Lattice parameter b and minimum optical phonon frequency of crystals of space group Fddd that contain oxygen

The table lists the lattice parameter b and minimum optical phonon frequency of 6 crystals of space group Fddd that contain oxygen. All values were calculated with PBEsol in VASP.

| crystal | b (Å) | min. optical phonon at Γ (cm⁻¹) |
|---|---|---|
| SnO2 | 11.32 | -108.26 |
| GeO2 | 10.16 | -121.59 |
| Na2SO4 | 9.79 | 78.64 |
| SiO2 | 9.48 | -31.15 |
| Li2SO4 | 9.23 | -118.19 |
| InOF | 8.42 | -45.29 |

For minimum optical phonon frequency, Na2SO4 stands at the top with 78.64 cm⁻¹. GeO2 stands at the bottom with -121.59 cm⁻¹. We find no clear link between lattice parameter b and minimum optical phonon frequency in these crystals.

Imaginary phonon frequencies appear in the table as negative numbers. Their presence means that this form of the structure is not stable.